Density and mean nearest-neighbour distance of crystals of space group Cm

Below you'll find 7 crystals of space group Cm with their density and mean nearest-neighbour distance. These are calculated values. The method was Stillinger-Weber, run in LAMMPS. The mean atomic mass is not a result of the calculations. It follows from the formula.

```
crystal       mean atomic mass (u)  density (g/cm³)  mean nearest-neighbour distance (Å)
Cd4Te3Se                    113.93             5.85                                2.715
Zn3Cd3Te5Se                 104.20             5.78                                2.635
Zn3Hg3Te4Se2                122.19             7.02                                2.575
Hg6TeSe2S3                  132.11             8.01                                2.575
ZnCdTeSe                     96.09             5.69                                2.568
Zn4CdTe3Se2                  91.47             5.64                                2.556
Zn5Te2Se2S                   77.21             5.23                                2.463
```

The mean nearest-neighbour distance of Cd4Te3Se is the largest here, 2.715 Å. The mean nearest-neighbour distance of Zn5Te2Se2S is the smallest, 2.463 Å. Crystals with a higher mean atomic mass mostly have a larger mean nearest-neighbour distance as well. It is a tendency, not a strict rule. Against this, Hg6TeSe2S3 has a higher mean atomic mass than Cd4Te3Se (132.11 u against 113.93 u). Its mean nearest-neighbour distance, 2.575 Å, is smaller than that of Cd4Te3Se, 2.715 Å.